### Nitrogen-doped crystals: maximum gap near the Fermi level and distance to the site's neighbours

We used the unnamed code with r2SCAN to calculate the maximum gap near the Fermi level and distance to the site's neighbours of 14 nitrogen-doped crystals. The table shows the values.

```
crystal     crystal structure                                                               defect  max. gap near the Fermi level (eV)  mean distance to neighbours (Å)
Tl2O                        –                                     N-doped, sheet, cell of 36 atoms                                0.71                            2.547
ZrHf3O8                  P2/m                                            N-doped, cell of 24 atoms                                2.19                            2.162
Mg2ZnO3                 P-3m1                                            N-doped, cell of 24 atoms                                2.97                            2.117
Zr2HfTiO8                  P2                                            N-doped, cell of 48 atoms                                1.57                            2.093
HfSiC2                   P3m1                                            N-doped, cell of 36 atoms                                1.28                            2.077
Os3Sn15O14                 Cm                                            N-doped, cell of 32 atoms                                1.78                            2.032
Ag4SO                   P-43m                                            N-doped, cell of 24 atoms                                0.98                            2.016
Zn3Hg2S5                  R3m                                            N-doped, cell of 30 atoms                                0.80                            1.965
HfSi5C6                    Pm                                            N-doped, cell of 24 atoms                                1.30                            1.952
Si3SnC4                  P3m1  N-doped, −1.5% biaxial strain in the (0001) plane, cell of 32 atoms                                0.68                            1.944
Ga2O3                    C2/m                                            N-doped, cell of 30 atoms                                2.13                            1.937
NiMoO4                   P2/c                                            N-doped, cell of 24 atoms                                0.73                            1.890
CsFeS2                   Immm                                            N-doped, cell of 32 atoms                                0.64                            1.758
LuScSi2O7                  C2                                            N-doped, cell of 33 atoms                                2.55                            1.704
```

Across the table, the distance to the site's neighbours does not predict the maximum gap near the Fermi level in any clear way. Although N-doped Si3SnC4 and N-doped Ga2O3 have similar distances to the site's neighbours, 1.944 Å and 1.937 Å, their maximum gaps near the Fermi level of 0.68 eV and 2.13 eV are clearly different.